# Table of minimum optical phonon frequency, formation energy and shear modulus for crystals of space group P2/m that contain tungsten

Using the unnamed code with PBEsol, we calculated the minimum optical phonon frequency, formation energy and shear modulus for 9 crystals of space group P2/m that contain tungsten. The table shows what came out.

| crystal | min. optical phonon at Γ (cm⁻¹) | formation energy (eV/atom) | shear modulus (GPa) |
|---|---|---|---|
| ZrHfW2O8 | 56 | −2.528 | 72 |
| ZrWTe2Se2 | 73 | −0.558 | 25 |
| WMo3N4 | −149 | −0.552 | 251 |
| W3MoSi8 | 148 | −0.489 | 198 |
| TaWMo2 | 146 | −0.092 | 123 |
| NbWMo2 | 159 | −0.071 | 118 |
| Ti2TaNbW4 | 77 | −0.035 | 71 |
| WMo3 | 141 | −0.003 | 135 |
| ReW3 | 110 | 0.057 | 154 |

The shear modulus does not follow the formation energy in any obvious direction for this set. The table uses negative numbers for imaginary phonon frequencies. So wherever a negative frequency shows up, we can conclude that the structure is not stable in this form. Not every crystal in this set is necessarily one that can be made. Calculations like these do not settle that question, and some of the entries exist only on paper.